### The distance to the site's neighbours and change in volume per atom of point defects in crystals that contain oxygen

I ran PBE calculations in VASP 6.6.1 for 10 point defects in crystals that contain oxygen, and the table below gives the distance to the site's neighbours and change in volume per atom that came out of them.

```
crystal     crystal structure                      defect  mean distance to neighbours (Å)  change in volume (%)
NbO                     Pm-3m                    16.7% Sb                            2.509                 8.249
ZnGaTlO4                  R3m  Cl-doped, cell of 28 atoms                            2.324                 4.928
Ba2ZrTiO6                P4mm  La-doped, cell of 40 atoms                            2.331                 4.738
TaAlPb2O6                Pmm2                     16.7% F                            2.085                 3.360
ZrTi2Pb3O9               Pmm2                     5.56% N                            2.083                 2.442
AlFe2BiO6                  R3  Sn-doped, cell of 40 atoms                            2.095                 2.431
Si3SnO8                  P2/m                     6.25% N                            1.960                 0.910
MgZn2CdO4                P3m1                     12.5% N                            2.070                −0.577
ZrHf2TiO8                 I-4  Si-doped, cell of 48 atoms                            1.689                −0.716
CaZrO3       cubic perovskite                      25% Nb                            2.008                −2.122
```

The distance to the site's neighbours and the change in volume per atom broadly go together here, so that a larger distance to the site's neighbours usually comes with a larger change in volume per atom. La-doped Ba2ZrTiO6 and Cl-doped ZnGaTlO4 go against the trend. With a distance to the site's neighbours of 2.331 Å, La-doped Ba2ZrTiO6 lies above Cl-doped ZnGaTlO4 at 2.324 Å, while its change in volume per atom is smaller, at 4.738 % against 4.928 %. Of all the crystals in the table, NbO with 16.7% Sb has the largest change in volume per atom, at 8.249 %, while CaZrO3 with 25% Nb has the smallest, at −2.122 %.